## Calculated values of volume per atom, minimum optical phonon frequency and maximum zone-centre phonon frequency without LO shift: crystals of space group P4/nmm

For each of the 19 crystals of space group P4/nmm below, the volume per atom, minimum optical phonon frequency and maximum zone-centre phonon frequency without LO shift were calculated with PET-OMAD-S, using UPET.

| crystal | volume per atom (Å³) | min. optical phonon at Γ (cm⁻¹) | max. phonon at Γ, no LO shift (cm⁻¹) |
|---|---|---|---|
| TiTaSi | 16.3 | 141.30 | 381 |
| TaAg | 17.2 | 116.33 | 166 |
| ScAg | 19.6 | 110.33 | 212 |
| TiAu | 16.4 | 105.92 | 281 |
| TaVN | 11.3 | 104.09 | 575 |
| TaNbN | 12.9 | 97.63 | 585 |
| CuW | 13.9 | 92.45 | 224 |
| LiBe2SiGe | 13.9 | 86.97 | 665 |
| VPdGe | 14.4 | 81.47 | 292 |
| HfGeTe | 20.8 | 78.74 | 197 |
| BaClF | 22.7 | 77.36 | 276 |
| HfAgSi2 | 16.2 | 75.22 | 316 |
| YCuAsP | 17.2 | 66.28 | 294 |
| KMgBi | 32.9 | 51.27 | 240 |
| BaICl | 34.3 | 47.96 | 183 |
| PbClF | 19.9 | 45.32 | 281 |
| LaZnPO | 17.5 | 43.56 | 406 |
| PbBrF | 21.7 | 42.20 | 254 |
| HfRhSiP | 15.3 | 35.79 | 337 |

On the whole, the volume per atom tends to be smaller where the maximum zone-centre phonon frequency without LO shift is higher. LaZnPO and CuW run against this trend. The maximum zone-centre phonon frequency without LO shift of LaZnPO is higher (406 cm⁻¹ versus 224 cm⁻¹), while its volume per atom is larger (17.5 Å³ versus 13.9 Å³). The volume per atom is largest for BaICl, at 34.3 Å³, and smallest for TaVN, at 11.3 Å³. Averaged over the 3 crystals that contain chlorine, the volume per atom is 25.6 Å³, compared with 17.3 Å³ for the others.